**Longitudinal speed of sound, lattice thermal conductivity at 300 K, elastic constant C11 and lattice parameter a: values for crystals with the half-Heusler structure**

The table below gives the longitudinal speed of sound, lattice thermal conductivity at 300 K, elastic constant C11 and lattice parameter a of 6 crystals with the half-Heusler structure, all calculated with PET-OMat-S+D3(BJ) in UPET.

| crystal | longitudinal speed of sound (km/s) | lattice thermal conductivity at 300 K (W/(m K)) | C11 (GPa) | a (Å) |
|---|---|---|---|---|
| TaFeSb | 5.040 | 27.3 | 338.54 | 5.89 |
| TiCoAs | 6.449 | 31.8 | 288.72 | 5.54 |
| TiCoBi | 4.741 | 31.9 | 252.94 | 5.96 |
| TiPdGe | 5.551 | 27.7 | 200.02 | 5.89 |
| LiZnP | 6.424 | 12.5 | 146.67 | 5.64 |
| LiZnAs | 5.022 | 8.1 | 112.84 | 5.86 |

Crystals with a higher longitudinal speed of sound tend to have a smaller lattice parameter a, although the relation is not strict. One exception is TiPdGe: its longitudinal speed of sound of 5.551 km/s is higher than the 5.022 km/s of LiZnAs, but its lattice parameter a, 5.89 Å, is larger than that of LiZnAs, 5.86 Å. Of the crystals listed, TiCoAs has the highest longitudinal speed of sound, at 6.449 km/s, and TiCoBi the lowest, at 4.741 km/s.